Films that contain sulfur: band gap and electron affinity

We calculate the band gap and electron affinity of 10 films that contain sulfur with WC, using GPAW, and collect the values in the table below. We use crystal structures that were relaxed beforehand with PBE.

| crystal | crystal structure | film | band gap (eV) | electron affinity (eV) |
|---|---|---|---|---|
| CaSO4(110) | F-43m | 9.1 Å | 4.20 | 2.4 |
| PbS(110) | rock salt | 4.2 Å | 1.74 | 3.0 |
| ZnS(11-20) | wurtzite | 3.8 Å | 3.29 | 3.1 |
| SnPb2SeS2(11-20) | P3m1 | 4.3 Å | 1.40 | 3.1 |
| Pb2SeS(110) | P4/mmm | 12.2 Å | 1.04 | 3.5 |
| Zn2SeS(11-20) | R3m | 5.9 Å | 2.16 | 3.8 |
| Cd2HgSeS2(11-20) | P3m1 | 4.3 Å | 1.68 | 4.1 |
| In2CS(11-20) | R3m | 9.6 Å | 0.22 | 4.5 |
| SnS2(110) | Fd-3m | 7.9 Å | 0.91 | 5.1 |
| Ti3S2O4(001) | – | 7 Å, S at the surface | 0.98 | 5.9 |

Crystals with a larger band gap tend to have a smaller electron affinity, though the relation is not strict. Compared with SnPb2SeS2(11-20), Zn2SeS(11-20) has a larger band gap, 2.16 eV against 1.40 eV, but an electron affinity that is larger, 3.8 eV against 3.1 eV.